**Calculated densities of states near the Fermi level for crystals of space group Pmmm that contain silicon**

For 9 crystals of space group Pmmm that contain silicon, the table gives the densities of states near the Fermi level calculated with PBEsol in FLEUR. Mean atomic masses in the table follow from the formulas and are not results of the calculations.

| crystal | mean atomic mass (u) | DOS within 0.2 eV of the Fermi level (states/eV per atom) |
|---|---|---|
| Ti3VSi4 | 38.4 | 0.62 |
| HfTi2NbSi4 | 59.9 | 0.57 |
| ZrHfV2Si4 | 60.5 | 0.57 |
| Hf2TiVSi4 | 71.0 | 0.56 |
| Zr2TaNbSi4 | 71.1 | 0.53 |
| Hf2TiNbSi4 | 76.3 | 0.52 |
| Hf2TiTaSi4 | 87.3 | 0.53 |
| ZrHfTa2Si4 | 93.0 | 0.45 |
| Ag3Pt3Si2 | 120.6 | 0.51 |

Density of states near the Fermi level ranges from 0.45 states/eV per atom for ZrHfTa2Si4 to 0.62 states/eV per atom for Ti3VSi4. Crystals with a higher density of states near the Fermi level mostly have a lower mean atomic mass. Against the tendency, Hf2TiTaSi4 has a higher density of states near the Fermi level than Hf2TiNbSi4 (0.53 states/eV per atom against 0.52 states/eV per atom) and still a mean atomic mass that is higher, 87.3 u against 76.3 u. Density of states near the Fermi level averages 0.58 states/eV per atom among the 3 crystals that contain vanadium and 0.52 states/eV per atom among the others. Down the group, with all else equal, the density of states near the Fermi level shows no steady trend: Hf2TiVSi4 0.56 states/eV per atom, Hf2TiNbSi4 0.52 states/eV per atom, Hf2TiTaSi4 0.53 states/eV per atom.